# Calculated distance to the site's neighbours and change in volume per atom for selenium-doped crystals

The distance to the site's neighbours and change in volume per atom shown for these 11 selenium-doped crystals come from PBEsol calculations run in VASP 6.6.1.

| crystal | crystal structure | defect | mean distance to neighbours (Å) | change in volume (%) |
|---|---|---|---|---|
| SiO2 | C2/c | Se-doped, cell of 24 atoms | 2.1989 | 5.548 |
| Si3Bi2O9 | P6_3/m | Se-doped, cell of 28 atoms | 2.2517 | 8.179 |
| AlN | zinc blende | Se-doped, cell of 32 atoms | 2.3131 | 4.920 |
| Zn5TeS4 | R3m | Se-doped, cell of 30 atoms | 2.4441 | 1.036 |
| GaAlP2 | P-4m2 | Se-doped, cell of 32 atoms | 2.5277 | 0.615 |
| Zr3CN | R3c | Se-doped, cell of 30 atoms | 2.5369 | 3.915 |
| Sn3N4 | P6_3/m | Se-doped, cell of 28 atoms | 2.5959 | 5.037 |
| GaBSb2 | R3m | Se-doped, cell of 28 atoms | 2.6029 | 0.460 |
| Al2In4Sb5P | P3m1 | Se-doped, cell of 36 atoms | 2.7007 | −0.475 |
| Ag2Te | P2_1/c | Se-doped, cell of 24 atoms | 2.8416 | −1.405 |
| PbTe | rock salt | Se-doped, cell of 32 atoms | 3.1284 | −0.884 |

Of the crystals listed, Se-doped Si3Bi2O9 has the largest change in volume per atom, at 8.179 %, and Se-doped Ag2Te the smallest, at −1.405 %. Crystals with a larger change in volume per atom tend to have a smaller distance to the site's neighbours, though not in every case. Se-doped Sn3N4 has a larger change in volume per atom than Se-doped Zn5TeS4 (5.037 % against 1.036 %). Its distance to the site's neighbours, at 2.5959 Å, is nevertheless larger than the 2.4441 Å of Se-doped Zn5TeS4. The 3 crystals that contain tellurium have a mean change in volume per atom of −0.418 %. The others average 3.525 %.